# Computed formation energy and volume per atom across crystals of space group P6_3/mmc

This table brings together the formation energy and volume per atom of 19 crystals of space group P6_3/mmc. The numbers come from calculations with r2SCAN in the unnamed plane-wave code. Unlike the other columns, the mean atomic mass is taken straight from the formula.

```
crystal	formation energy (eV/atom)	volume per atom (Å³)	mean atomic mass (u)
Al3SiC2	0.0996	11.785	22.2
CaMg2	-0.1254	28.265	29.6
ScP	-1.6556	19.139	38.0
Ta2Al3C4	-0.4071	11.135	54.5
Ti2Ga	-0.4629	15.959	55.2
Mo3SiC2	-0.0292	11.959	56.7
Mg3ZnAg2	0.0749	18.969	59.0
NbCr2	0.1659	13.795	65.6
Ca2Sn	-0.7494	30.019	66.3
Nb2GaC	-0.6356	14.448	66.9
Cr3Sn	0.4623	14.112	68.7
AlAuS2	-0.8784	19.390	72.0
BaS	-2.3119	40.026	84.7
Fe3Re	0.3933	11.045	88.4
TaCr2	0.0703	13.674	95.0
Hf3C2	-0.8743	15.137	111.9
Hf2SnC	-0.8613	17.321	121.9
ZrRe2	-0.4155	17.368	154.5
Ir3W	-0.3634	14.441	190.1
```

- The volume per atom spans from 11.045 Å³ for Fe3Re up to 40.026 Å³ for BaS.
- The volume per atom and the formation energy pull in opposite directions. A larger volume per atom usually means a lower formation energy.
- An exception to this trend shows up with CaMg2 and Hf3C2. Although CaMg2 has the larger volume per atom of the two (28.265 Å³ against 15.137 Å³), its formation energy is higher, at −0.1254 eV/atom against −0.8743 eV/atom.